For 9 crystals of three elements we calculated the volume per atom and minimum optical phonon frequency with PBEsol, using VASP. The results are collected in the table below.

| crystal | structure | volume per atom (Å³) | min. optical phonon at Γ (cm⁻¹) |
|---|---|---|---|
| Si7GeC8 | F-43m | 10.538 | 201.0 |
| ScInN2 | Cmmm | 11.906 | 114.8 |
| WMo2Si6 | C222 | 13.251 | 169.8 |
| HfGaNi2 | Heusler | 13.460 | 118.8 |
| Mg3ZnS4 | Pm-3m | 16.982 | 52.7 |
| Ca3CS | Pm-3m | 22.801 | −107.6 |
| La3AlN | Pm-3m | 25.388 | 75.5 |
| Cd2BrCl3 | P-6m2 | 30.097 | −32.4 |
| Sn2PbTe3 | P-3m1 | 31.881 | 27.6 |

The volume per atom spans a range from 10.538 Å³ for Si7GeC8 up to 31.881 Å³ for Sn2PbTe3. The table shows an inverse tendency between minimum optical phonon frequency and volume per atom. A higher minimum optical phonon frequency mostly comes with a smaller volume per atom. Sn2PbTe3 and Ca3CS go against this tendency. The minimum optical phonon frequency of Sn2PbTe3 (27.6 cm⁻¹) is higher than that of Ca3CS (−107.6 cm⁻¹), yet its volume per atom (31.881 Å³) is larger than the volume per atom of Ca3CS (22.801 Å³). The phonon frequencies are listed in the table. Where a value is negative, the frequency is in fact imaginary, and the structure is not stable in the form shown.